Listed below are the elastic constant C33, shear modulus and isotopically pure lattice thermal conductivity at 300 K of 7 crystals that contain phosphorus. All values were calculated with PET-MAD-S 1.6 in UPET.

```
crystal     structure  C33 (GPa)  shear modulus (GPa)  lattice thermal conductivity at 300 K, single isotopes (W/(m K))
Cs2Mg2SbP        P4mm         27                16.25                                                                 2
ScAlP2           P3m1        119                17.06                                                                13
Al4GaP5           I-4        123                47.89                                                                41
GaAlP2          P-4m2        123                48.22                                                                50
AlGa5As2P4       P3m1        177                45.41                                                                29
Al3GaInP5         R3m        158                43.46                                                                35
Al2BSbP2         P3m1        187                52.52                                                                64
```

Al2BSbP2 has the highest isotopically pure lattice thermal conductivity at 300 K in the table (64 W/(m K)), and Cs2Mg2SbP has the lowest isotopically pure lattice thermal conductivity at 300 K (2 W/(m K)). A higher shear modulus mostly goes with a higher isotopically pure lattice thermal conductivity at 300 K. One exception is AlGa5As2P4, whose shear modulus (45.41 GPa) is higher than that of Al3GaInP5 (43.46 GPa) while its isotopically pure lattice thermal conductivity at 300 K (29 W/(m K)) is lower than that of Al3GaInP5 (35 W/(m K)).